### Computed surface energy and mean nearest-neighbour distance for films that contain oxygen

The table lists the surface energy and mean nearest-neighbour distance of 12 films that contain oxygen, calculated with PET-OMat-S in UPET 0.3.1.

\begin{tabular}{lrrrr}
\hline
crystal & crystal structure & film & surface energy (J/m²) & mean nearest-neighbour distance (Å) \\
\hline
In2O3(0001) & R-3c & 7.3 Å & 0.99 & 2.09 \\
AgBiO2(010) & C2/m & 7.1 Å & 0.23 & 2.08 \\
ZrO2(100) & P4\_2/nmc & 9.1 Å & 1.36 & 2.07 \\
HfSnO4(010) & Cmmm & 3.5 Å & 1.88 & 2.05 \\
HfVO4(010) & Cmmm & 10.0 Å & 0.88 & 1.96 \\
InGaZnO4(11-20) & R3m & 6.6 Å & 0.95 & 1.96 \\
Ta3WO8(010) & Cmmm & 7.1 Å & 0.85 & 1.95 \\
ZrTiO4(100) & P-42\_1m & 9.5 Å & 0.76 & 1.90 \\
Li2CrO3(010) & Cc & 8.4 Å & 0.83 & 1.83 \\
AlGaO3(100) & C2/m & 6.0 Å & 0.37 & 1.82 \\
VCrO4(110) & Cmcm & 9.3 Å & 1.64 & 1.77 \\
SiO2(0001) & P3\_221 & 5.4 Å & 2.23 & 1.58 \\
\hline
\end{tabular}

The values of mean nearest-neighbour distance scatter without a clear dependence on surface energy. SiO2(0001) sits at the bottom of the mean nearest-neighbour distance range with 1.58 Å, and In2O3(0001) at the top with 2.09 Å.